## The net spin moment per atom and surface energy of films that contain cobalt

For each of 13 films that contain cobalt, the table gives the net spin moment per atom and surface energy as calculated with PBE in Quantum ESPRESSO.

| crystal | crystal structure | film | net moment per atom (μB) | surface energy (J/m²) |
|---|---|---|---|---|
| BaCo2As2(101) | I4/mmm | 7.6 Å | 0.002 | 0.79 |
| MnCoAs2(100) | Pmn2_1 | 5.2 Å | 0.879 | 1.14 |
| CoCuAg(010) | P2_1/m | 6.7 Å | 0.616 | 1.19 |
| VCo2Sn(110) | Heusler | 4.3 Å | 0.020 | 1.35 |
| TiCo2Sn(110) | Heusler | 8.6 Å | 0.231 | 1.60 |
| Co3NiCu2(100) | C2/m | 4.1 Å | 1.041 | 1.74 |
| CoMoSi(110) | half-Heusler | 9.8 Å | 0.000 | 1.84 |
| Fe2CoNi3(100) | C2 | 8.1 Å | 1.558 | 2.05 |
| Co2Cu(110) | I4/mmm | 9.0 Å | 1.161 | 2.06 |
| CoNi2Cu(110) | P4mm | 3.5 Å | 0.821 | 2.07 |
| CoRuSi2(100) | P2_1 | 9.2 Å | 0.000 | 2.35 |
| Co2NiIr(100) | P2_1/m | 15.4 Å | 1.171 | 2.52 |
| Ta2CoMo(110) | Heusler | 6.7 Å | 0.075 | 2.55 |

Judged from this table, surface energy and net spin moment per atom are not related in any obvious manner. For the 4 crystals that contain nickel, the net spin moment per atom averages 1.148 μB. The remaining entries average 0.332 μB.